Surface energy, work function and mean nearest-neighbour distance of films that contain germanium

The table lists the surface energy, work function and mean nearest-neighbour distance of 10 films that contain germanium, calculated with r2SCAN in the unnamed plane-wave code.

| crystal | crystal structure | film | surface energy (J/m²) | work function (eV) | mean nearest-neighbour distance (Å) |
|---|---|---|---|---|---|
| SnGeSiC(11-20) | R3m | 9.4 Å | 1.3 | 4.68 | 2.053 |
| TiSiGe(001) | P2/c | 9.0 Å | 1.7 | 4.76 | 2.523 |
| V2CoRuGe2(100) | Pmn2_1 | 7.6 Å | 1.9 | 4.67 | 2.313 |
| BaAg2Ge2(100) | I4/mmm | 6.8 Å | 0.8 | 3.65 | 2.730 |
| Ta2NbSi2Ge4(001) | C222 | 20.0 Å | 1.9 | 4.41 | 2.608 |
| ZrFe6Ge4(0001) | R-3m | 19.7 Å | 1.5 | 5.14 | 2.534 |
| ThGe2(001) | Cmcm | 6.0 Å | 1.1 | 3.55 | 2.700 |
| LuNi2Ge2(100) | I4/mmm | 8.1 Å | 1.7 | 4.41 | 2.417 |
| SrAlGe(11-20) | P-6m2 | 10.7 Å | 0.9 | 3.72 | 2.776 |
| Zr6GeBi2(10-10) | P-62m | 19.8 Å | 1.3 | 3.74 | 2.857 |

Zr6GeBi2(10-10) has the largest mean nearest-neighbour distance in the table, 2.857 Å, and SnGeSiC(11-20) the smallest, 2.053 Å. In most cases, the crystal with the larger work function has the smaller mean nearest-neighbour distance. An exception: the work function of ZrFe6Ge4(0001) is larger than that of V2CoRuGe2(100) (5.14 eV against 4.67 eV), but its mean nearest-neighbour distance is larger (2.534 Å against 2.313 Å).